Formation energy, volume per atom and Fermi velocity in a set of crystals of space group P4/mmm that contain platinum

Here I have collected formation energy, volume per atom and Fermi velocity for 11 crystals of space group P4/mmm that contain platinum. All values were calculated with PBEsol, using GPAW 26.7.0.

| crystal | formation energy (eV/atom) | volume per atom (Å³) | mean Fermi velocity (×10⁵ m/s) |
|---|---|---|---|
| Cu2PtW | 0.327 | 13.620 | 2.766 |
| CuPt | −0.108 | 13.345 | 4.167 |
| FeNiPt2 | −0.183 | 13.249 | 3.459 |
| TaPtSi2 | −0.456 | 14.443 | 5.438 |
| ZnTlPt2 | −0.199 | 16.261 | 5.306 |
| Al2PtMo | −0.559 | 14.498 | 3.555 |
| Cu3Pt | −0.074 | 12.356 | 8.040 |
| LuCd2Pt | −0.484 | 19.666 | 6.506 |
| Zr2AgPt | −0.491 | 18.790 | 3.802 |
| Ti2CuPt | −0.459 | 14.670 | 2.803 |
| LaZnPt2 | −0.658 | 18.637 | 6.192 |

- Of all entries, Cu2PtW shows the highest formation energy (0.327 eV/atom) and LaZnPt2 the lowest (−0.658 eV/atom).
- Crystals with a higher formation energy tend to have a smaller volume per atom, though not in every case.
- Cu2PtW and FeNiPt2 go against this tendency. Cu2PtW has the higher formation energy (0.327 eV/atom against −0.183 eV/atom), yet its volume per atom is larger (13.620 Å³ against 13.249 Å³).
- The mean formation energy is −0.079 eV/atom for the 4 crystals that contain copper and −0.433 eV/atom for the rest.